We calculated the density of states near the Fermi level, density and volume per atom of 8 crystals of space group C2. The method was r2SCAN. The calculations ran in VASP 6.6.1.

| crystal | DOS within 0.2 eV of the Fermi level (states/eV per atom) | density (g/cm³) | volume per atom (Å³) |
|---|---|---|---|
| Nb4AsP3 | 0.111 | 6.9 | 16.3 |
| HfWSi2Ge2 | 0.191 | 10.0 | 15.7 |
| TiNbSi2Ge2 | 0.274 | 6.3 | 15.1 |
| ZrHf5O2 | 0.288 | 12.3 | 17.2 |
| TiWSi2Ge2 | 0.309 | 8.2 | 14.6 |
| HfTiSi3Ge | 0.325 | 6.9 | 15.5 |
| Ti2Si3Ge | 0.346 | 4.8 | 14.4 |
| ZrHf5N2 | 0.638 | 12.1 | 17.4 |

No crystal in the table has a volume per atom above that of ZrHf5N2, which is 17.4 Å³. No crystal has one below that of Ti2Si3Ge, which is 14.4 Å³. As a rule, a larger volume per atom goes with a higher density in this table. Compare Nb4AsP3 with TiWSi2Ge2. Nb4AsP3 has a volume per atom of 16.3 Å³, TiWSi2Ge2 one of 14.6 Å³. Still, Nb4AsP3 has a lower density, with 6.9 g/cm³ against 8.2 g/cm³. The density follows from two numbers. One is the mean atomic mass in u. The other is the volume per atom in Å³. Their ratio times 1.6605 gives the density in g/cm³. Averaged over the 5 crystals that contain germanium, the volume per atom is 15.1 Å³. Averaged over the others, it is 17.0 Å³.